**Calculated shear modulus and volume per atom for crystals of space group Pmmm**

In this experiment 13 crystals of space group Pmmm were calculated with PET-MAD-S 1.6 in UPET 0.3.1, and their shear modulus and volume per atom are set out below.

| crystal | shear modulus (GPa) | volume per atom (Å³) |
|---|---|---|
| KPbIBrCl | 8 | 42.06 |
| La2In3Sn2Pb | 24 | 27.16 |
| Sn2INF4 | 25 | 22.77 |
| NaSc2AgTeSe3 | 40 | 22.86 |
| ZnAgPt2 | 41 | 15.35 |
| LiCdAu2Pt4 | 43 | 16.02 |
| ZrTi3Si4 | 51 | 15.42 |
| Zn2PdPt | 56 | 14.05 |
| ScTaH2 | 67 | 11.29 |
| Zr2CN | 150 | 12.65 |
| Ta5VC6 | 152 | 10.77 |
| TiTa5C6 | 153 | 10.95 |
| Ti4CN3 | 164 | 9.72 |

Sorting the table by shear modulus shows the volume per atom decreasing for the most part. The tendency fails for NaSc2AgTeSe3 relative to Sn2INF4: the shear modulus is higher for NaSc2AgTeSe3 (40 GPa, as against 25 GPa), whereas the volume per atom is larger (22.86 Å³, as against 22.77 Å³). Of the crystals in the table, Ti4CN3 has the highest shear modulus, at 164 GPa, and KPbIBrCl the lowest, at 8 GPa. A mean shear modulus of 155 GPa is found for the 4 crystals that contain carbon, and of 39 GPa for the rest.